Exercise on crystals that contain selenium: Poisson's ratio, mean nearest-neighbour distance and Young's modulus

Using the unnamed code at the rVV10 level, we computed the Poisson's ratio, mean nearest-neighbour distance and Young's modulus of 14 crystals that contain selenium. The table collects these results.

```
crystal     structure  Poisson's ratio  mean nearest-neighbour distance (Å)  Young's modulus (GPa)
SiSe2       CdI2 type             0.25                               2.5105                   60.0
GaInSeS2       Cmc2_1             0.29                               2.3984                   48.4
Se2C           rutile             0.38                               1.7128                    5.7
Hf2TeSe2S        P3m1             0.24                               2.6946                   53.0
Zn2SiGeSe6         R3             0.34                               2.4521                   38.9
WSe3             Cmcm             0.26                               2.4177                   50.3
ScSn2SbSe5       P3m1             0.28                               2.8592                   58.3
GeSnPb6Se8         Cm             0.29                               2.7670                   34.4
GaInSe2           R3m             0.27                               2.6115                   40.6
Sb4TeSe5           Cm             0.25                               2.9045                   54.9
Zr2Te3Se         P3m1             0.32                               2.8817                   35.5
NbSe2        P6_3/mmc             0.32                               2.6392                   49.1
NbW3Se8         P-6m2             0.25                               2.5892                   75.6
Ga4Te3Se           Pm             0.27                               2.5723                   37.9
```

The Young's modulus ranges from 5.7 GPa for Se2C to 75.6 GPa for NbW3Se8. Crystals with a higher Young's modulus mostly have a lower Poisson's ratio, although this is a tendency rather than a strict rule.

The tendency does not hold for NbSe2 and Ga4Te3Se. The Young's modulus of NbSe2 is higher, 49.1 GPa against 37.9 GPa, but its Poisson's ratio, 0.32, is higher than that of Ga4Te3Se, 0.27. A second exception is Zn2SiGeSe6 compared with GeSnPb6Se8: the Young's modulus of Zn2SiGeSe6 is higher (38.9 GPa against 34.4 GPa), yet its Poisson's ratio is higher (0.34 against 0.29).